This table covers minimum direct gaps for 12 crystals of space group C2. The numbers come from calculations. They were run in GPAW with HSE06@PBE. A separate method was used for the structures. They were relaxed with PBEsol first. The mean atomic mass is known from the formula alone. The calculations do not produce it.

```
crystal     mean atomic mass (u)  minimum direct gap (eV)
Li2TaNbO6                  38.37                     5.81
Ge2CO6                     28.14                     5.80
Si4GeSnO12                 27.54                     5.70
Si2SnO6                    30.10                     5.44
SnC2O6                     26.53                     5.20
Nb2ZnCdO7                  43.24                     5.04
Li6HS2Cl                   14.22                     4.93
KInP2S7                    40.03                     3.12
Ga3In2P5                   59.37                     2.09
Nb2ZnCdS7                  53.46                     1.65
Nb2ZnCdSe7                 83.31                     1.15
Si5Ge6Sn                   57.91                     1.07
```

There is an inverse trend here. Where the mean atomic mass is higher, the minimum direct gap is mostly smaller. An exception is Li2TaNbO6 compared with Li6HS2Cl. Its mean atomic mass is higher: 38.37 u versus 14.22 u. Its minimum direct gap is larger: 5.81 eV versus 4.93 eV.